For 10 crystals of space group I4/mmm that contain oxygen, the table gives the elastic constant C11 and longitudinal speed of sound as PBE calculations in the unnamed code yield them. The mean atomic mass in the table follows from the formula and not from the calculations.

| crystal | mean atomic mass (u) | C11 (GPa) | longitudinal speed of sound (km/s) |
|---|---|---|---|
| Zr3NbO8 | 41.2 | 494 | 7.749 |
| Sr4Hf3O10 | 61.5 | 294 | 6.017 |
| Ba3Zr2O7 | 58.9 | 236 | 5.875 |
| Ba3V2O7 | 52.2 | 190 | 5.561 |
| Ba3Sn2O7 | 63.5 | 198 | 5.368 |
| BaO2 | 56.4 | 127 | 4.539 |
| LiAgO | 43.6 | 104 | 4.253 |
| K2NiO2 | 33.8 | 40 | 4.165 |
| LiAuO | 73.3 | 112 | 3.357 |
| Rb2NiO2 | 52.3 | 34 | 3.278 |

At the top of the range in elastic constant C11 stands Zr3NbO8 with 494 GPa. At the bottom stands Rb2NiO2 with 34 GPa. Crystals with a higher elastic constant C11 tend to have a higher longitudinal speed of sound as well. One exception involves Ba3Sn2O7 and Ba3V2O7. Although Ba3Sn2O7 has the higher elastic constant C11, with 198 GPa against 190 GPa, its longitudinal speed of sound of 5.368 km/s is lower than that of Ba3V2O7, 5.561 km/s.